# Calculated substitution energy and maximum gap near the Fermi level of lanthanum-doped crystals

This table holds calculated substitution energy and maximum gap near the Fermi level for 10 lanthanum-doped crystals. I ran the calculations in VASP 6.6.1 at the r2SCAN level.

| crystal | crystal structure | defect | substitution energy (eV) | max. gap near the Fermi level (eV) |
|---|---|---|---|---|
| Ba3P4 | Fdd2 | La-doped, cell of 28 atoms | 0.0 | 0.6 |
| Ca5P8 | C2/m | La-doped, cell of 26 atoms | 0.1 | 1.3 |
| YSb | zinc blende | La-doped, cell of 32 atoms | -0.2 | 1.7 |
| MgZn2O3 | Pmm2 | La-doped, cell of 48 atoms | 0.1 | 1.8 |
| Ba2CaMoO6 | I4/m | La-doped, cell of 30 atoms | -0.6 | 2.4 |
| YCuO2 | R-3m | La-doped, cell of 28 atoms | 0.5 | 2.9 |
| LuVO4 | I4_1/a | La-doped, cell of 24 atoms | 0.1 | 3.0 |
| BaH2 | Pnma | La-doped, cell of 24 atoms | 0.6 | 3.1 |
| ZrO2 | rutile | La-doped, cell of 24 atoms | 3.6 | 4.1 |
| CaClF | P6_3/mmc | La-doped, cell of 24 atoms | 1.6 | 5.7 |

In most pairs of crystals, the one with the higher substitution energy also has the larger maximum gap near the Fermi level. The tendency does not hold for La-doped Ca5P8 and La-doped Ba2CaMoO6. The substitution energy of La-doped Ca5P8 is higher (0.1 eV against -0.6 eV), but its maximum gap near the Fermi level (1.3 eV) is smaller than that of La-doped Ba2CaMoO6 (2.4 eV). The substitution energy ranges from -0.6 eV for La-doped Ba2CaMoO6 to 3.6 eV for La-doped ZrO2. I consider only neutral defects, with energies given for atoms exchanged with the pure elements.